Computed ionisation energy, electron affinity and minimum direct gap for films with (11-20) faces

Here are 10 films with (11-20) faces. Their ionisation energy, electron affinity and minimum direct gap were calculated with HSE06 in VASP. The structures were relaxed with r2SCAN beforehand.

| crystal | crystal structure | film | ionisation energy (eV) | electron affinity (eV) | minimum direct gap (eV) |
|---|---|---|---|---|---|
| SrCuSb(11-20) | P6_3/mmc | 6.7 Å | 4.18 | 3.2 | 0.98 |
| Al4SbAsP2(11-20) | R3m | 6.1 Å | 5.56 | 4.8 | 0.74 |
| Al3SbAs2(11-20) | P3m1 | 10.3 Å | 5.48 | 4.2 | 1.49 |
| SnPb2Se3(11-20) | P-3m1 | 8.6 Å | 4.74 | 3.4 | 1.53 |
| In2SbAs(11-20) | P3m1 | 6.7 Å | 5.38 | 4.1 | 1.66 |
| Sr2Au2AsP(11-20) | P-6m2 | 4.4 Å | 3.92 | 2.6 | 1.44 |
| Al3BiSbAs(11-20) | P3m1 | 8.6 Å | 5.13 | 3.8 | 1.67 |
| MgZnO2(11-20) | P3m1 | 6.5 Å | 6.84 | 3.0 | 3.87 |
| Sn3TeSeS(11-20) | P3m1 | 4.2 Å | 5.09 | 3.4 | 1.88 |
| NaBiO3(11-20) | R-3 | 11.2 Å | 8.16 | 5.8 | 2.40 |

Where the electron affinity is larger, the ionisation energy is mostly higher as well. Compare Al3BiSbAs(11-20) and MgZnO2(11-20): the electron affinity of Al3BiSbAs(11-20) is larger (3.8 eV against 3.0 eV), while its ionisation energy is lower (5.13 eV against 6.84 eV).